Films with (101) faces that contain oxygen: band gap and electron affinity

This data set lists the band gap and electron affinity of 7 films with (101) faces that contain oxygen. All values were calculated with HSE06 in VASP.

| crystal | crystal structure | film | band gap (eV) | electron affinity (eV) |
|---|---|---|---|---|
| GeO2(101) | P4_12_12 | 12.3 Å | 5.12 | 4.6 |
| CaWO4(101) | I4_1/a | 14.2 Å | 5.91 | 1.4 |
| SiO2(101) | rutile | 9.0 Å | 6.13 | 2.1 |
| ZrGeO4(101) | I4_1/a | 13.3 Å | 5.23 | 1.9 |
| BeO(101) | P4_2/mnm | 7.0 Å | 7.09 | 1.3 |
| SnO2(101) | rutile | 10.7 Å | 2.27 | 6.0 |
| TiO2(101) | I4_1/amd | 7.0 Å | 4.47 | 4.3 |

The largest band gap in the table belongs to BeO(101) (7.09 eV), and the smallest to SnO2(101) (2.27 eV). In most cases, the entries with a larger electron affinity are those with a smaller band gap. The trend does not hold for GeO2(101) and TiO2(101). Although GeO2(101) has the larger electron affinity of the two (4.6 eV versus 4.3 eV), its band gap of 5.12 eV is larger than that of TiO2(101) (4.47 eV).